The density of states near the Fermi level, maximum atomic spin moment and degree of spin polarisation near the Fermi level of crystals that contain manganese from calculation

For 7 crystals that contain manganese, the table gives the density of states near the Fermi level, maximum atomic spin moment and degree of spin polarisation near the Fermi level as calculated with revPBE in VASP 6.6.1. Structural relaxation was carried out beforehand with PBE. Mean atomic masses are taken from the formulas, not from the calculations.

```
crystal,structure,DOS within 0.2 eV of the Fermi level (states/eV per atom),max. spin moment of an atom (μB),mean atomic mass (u),degree of spin polarisation (%)
MnCoPd2,Pmmm,0.832,3.767,81.7,64.79
MnMoSi2,P2_1,0.752,1.852,51.8,1.90
Ba2MnNiO6,P4/mmm,0.981,2.447,48.4,1.81
MnFe2NiB2,Fmm2,0.597,2.329,41.2,7.85
MnGa2Mo,P2_1/m,0.594,2.666,72.6,9.78
MnCoB,Fmmm,0.800,1.307,41.6,3.16
MnMoGe2,P2_1,0.563,2.655,74.0,1.01
```

Among these crystals, MnCoPd2 has the largest maximum atomic spin moment, at 3.767 μB, and MnCoB the smallest maximum atomic spin moment, at 1.307 μB. As a tendency, a higher mean atomic mass is found together with a larger maximum atomic spin moment. Against this tendency, Ba2MnNiO6 has a larger maximum atomic spin moment than MnMoSi2 (2.447 μB and 1.852 μB) and still a lower mean atomic mass (48.4 u and 51.8 u).